**The volume per atom and band gap of crystals that contain beryllium**

The following table presents calculated values of the volume per atom and band gap for 10 crystals that contain beryllium. The calculations were performed in GPAW 26.7.0 with r2SCAN. Unlike the other columns, the mean atomic mass is not calculated but is determined by the formula alone.

| crystal | volume per atom (Å³) | band gap (eV) | mean atomic mass (u) |
|---|---|---|---|
| BeSO4 (I-4) | 11.74 | 7.8 | 17.5 |
| Be4TeSe3 (P-43m) | 18.58 | 2.5 | 50.1 |
| ZnBeGaCuS4 (I-4) | 17.77 | 2.4 | 42.0 |
| BeCd2SeS2 (P3m1) | 22.58 | 1.4 | 62.8 |
| MnBeSe2 (P-4m2) | 21.15 | 1.1 | 55.5 |
| BeSnTeC (I2_12_12_1) | 19.36 | 0.0 | 66.8 |
| ZrBeSi (P6_3/mmc) | 14.56 | 0.0 | 42.8 |
| Ti3Be2Ga (P-3m1) | 13.67 | 0.0 | 38.6 |
| BeGeTeC (I2_12_12_1) | 16.82 | 0.0 | 55.3 |
| BePbTeC (I2_12_12_1) | 24.05 | 0.0 | 89.0 |

In most cases, a higher mean atomic mass is accompanied by a larger volume per atom. BeSnTeC departs from this tendency: its mean atomic mass is higher than that of BeCd2SeS2 (66.8 u against 62.8 u), yet its volume per atom is smaller (19.36 Å³ against 22.58 Å³). The 3 crystals that contain selenium have a mean volume per atom of 20.77 Å³, against 16.85 Å³ for the remaining crystals.